**Maximum atomic spin moment and gap between filled and empty levels of point defects in crystals that contain scandium, calculated values**

Here are the maximum atomic spin moment and gap between filled and empty levels of 13 point defects in crystals that contain scandium. None of these values is taken from experiment: each comes from my own HSEsol calculation in VASP. Before these calculations, I relaxed the crystal structures with r2SCAN.

| crystal | crystal structure | defect | max. spin moment of an atom (μB) | gap between filled and empty levels (eV) |
|---|---|---|---|---|
| ScAl2BiO6 | R3 | Bi vacancy, cell of 39 atoms | 0.222 | 0.7 |
| ScAl5N6 | C2/m | C-doped, cell of 36 atoms | 0.279 | 0.0 |
| MgScGaO4 | Imma | Ga vacancy, cell of 27 atoms | 0.440 | 0.0 |
| Sc2GaInO6 | R3 | In vacancy, cell of 39 atoms | 0.583 | 1.9 |
| ScInO3 | R-3 | In vacancy, cell of 39 atoms | 0.648 | 1.8 |
| Sc3InO6 | Cm | 11.1% Zn | 0.238 | 0.6 |
| YScSiO5 | C2 | Cl-doped, cell of 32 atoms | 0.446 | 1.2 |
| Sc2TaNbO8 | P2 | Nb interstitial, cell of 25 atoms | 1.149 | 0.9 |
| ScAlN2 | R3m | Sc vacancy, cell of 27 atoms | 0.562 | 1.4 |
| Sc2AlGaO6 | R3 | Sc vacancy (site 2 of 2), cell of 39 atoms | 0.642 | 1.2 |
| ScAl2InN4 | P3m1 | In vacancy, cell of 31 atoms | 0.545 | 0.7 |
| MgScSe2I | I-4m2 | Ti-doped, cell of 25 atoms | 0.900 | 2.0 |
| ScInCu2O4 | P-3m1 | N-doped, cell of 32 atoms | 0.348 | 0.3 |

The maximum atomic spin moment ranges from 0.222 μB for the Bi vacancy in ScAl2BiO6 up to 1.149 μB for the Nb interstitial in Sc2TaNbO8. In most cases, the crystal with the larger maximum atomic spin moment also has the larger gap between filled and empty levels. Not every pair follows this. For the Ga vacancy in MgScGaO4 the maximum atomic spin moment is 0.440 μB and for the Bi vacancy in ScAl2BiO6 it is 0.222 μB, so the Ga vacancy in MgScGaO4 has the larger maximum atomic spin moment, yet the gap between filled and empty levels of the Ga vacancy in MgScGaO4, 0.0 eV, is smaller than that of the Bi vacancy in ScAl2BiO6, 0.7 eV. Comparing the Nb interstitial in Sc2TaNbO8 with the In vacancy in Sc2GaInO6 gives another exception: although the Nb interstitial in Sc2TaNbO8 has the larger maximum atomic spin moment, 1.149 μB against 0.583 μB, its gap between filled and empty levels (0.9 eV) is smaller than that of the In vacancy in Sc2GaInO6 (1.9 eV). The maximum atomic spin moment is nearly the same for the Ga vacancy in MgScGaO4 and Cl-doped YScSiO5 (0.440 μB and 0.446 μB), yet their gaps between filled and empty levels differ clearly: 0.0 eV and 1.2 eV.